The table below lists the minimum optical phonon frequency and Young's modulus of 13 crystals that contain tellurium, as calculated with PBEsol in the unnamed code.

```
crystal,structure,min. optical phonon at Γ (cm⁻¹),Young's modulus (GPa)
CdPtTeSe,P4/mmm,28.3,89.14
Cu2GeTeS2,Imm2,66.6,83.02
AlGaCu2Te4,I-4,56.6,68.15
Zn5Te4Se,R3m,30.3,64.05
ZnTe,R3m,29.3,61.80
ZrWTe2Se2,P2/m,72.7,60.58
LiAgB2Te4,I-4,43.5,58.27
CdPbTeSe,R3m,60.1,58.13
TaNbTe8,P422,50.2,53.61
Sm2TeS2,P-3m1,68.8,52.89
Ca3SiTe,P-6m2,43.1,42.34
Hg4Te3Se,P-4m2,16.5,37.61
Mg3TeSeS,P3m1,22.6,37.53
```

The Young's modulus and the minimum optical phonon frequency of these crystals do not appear to be related in any clear way.

It should be borne in mind that such calculations say nothing about whether each of these crystals can be prepared. Some are known only on paper.